Values of lattice parameter a, formation energy and density for 9 crystals of space group Pm-3 follow. They were calculated with SevenNet-0 in SevenNet. The mean atomic mass requires no calculation, only the formula.

| crystal | a (Å) | formation energy (eV/atom) | density (g/cm³) | mean atomic mass (u) |
|---|---|---|---|---|
| V6SiGe | 4.7420 | -0.3999 | 6.3 | 50.8 |
| V6GaGe | 4.7780 | -0.2666 | 6.8 | 56.0 |
| Nb6AlGa | 5.2028 | -0.1940 | 7.7 | 81.8 |
| Zr6ZnNi | 5.4574 | -0.0984 | 6.9 | 83.9 |
| Nb6AlSb | 5.2659 | -0.2345 | 8.0 | 88.3 |
| Zr6ZnPd | 5.4988 | -0.1903 | 7.2 | 89.9 |
| Nb6GaSn | 5.2671 | -0.1880 | 8.5 | 93.2 |
| Zr6ZnPt | 5.4750 | -0.2822 | 8.2 | 101.0 |
| Ta6AuSb | 5.2892 | -0.0961 | 15.8 | 175.6 |

- Zr6ZnPd has the largest lattice parameter a (5.4988 Å), V6SiGe the smallest lattice parameter a (4.7420 Å).
- A higher mean atomic mass tends to go with a larger lattice parameter a, with some exceptions.
- Ta6AuSb is an exception: its mean atomic mass is higher than that of Zr6ZnPd (175.6 u against 89.9 u), yet its lattice parameter a is smaller (5.2892 Å against 5.4988 Å).
- Likewise, Nb6GaSn has a higher mean atomic mass than Zr6ZnNi (93.2 u against 83.9 u), and its lattice parameter a (5.2671 Å) is nonetheless smaller than that of Zr6ZnNi (5.4574 Å).
- Along Zr6ZnNi 5.4574 Å, Zr6ZnPd 5.4988 Å, Zr6ZnPt 5.4750 Å, where one element descends its group, the lattice parameter a does not change monotonically.
- Averaged over the 3 crystals that contain zirconium, the lattice parameter a is 5.4771 Å. Over the others it is 5.0908 Å.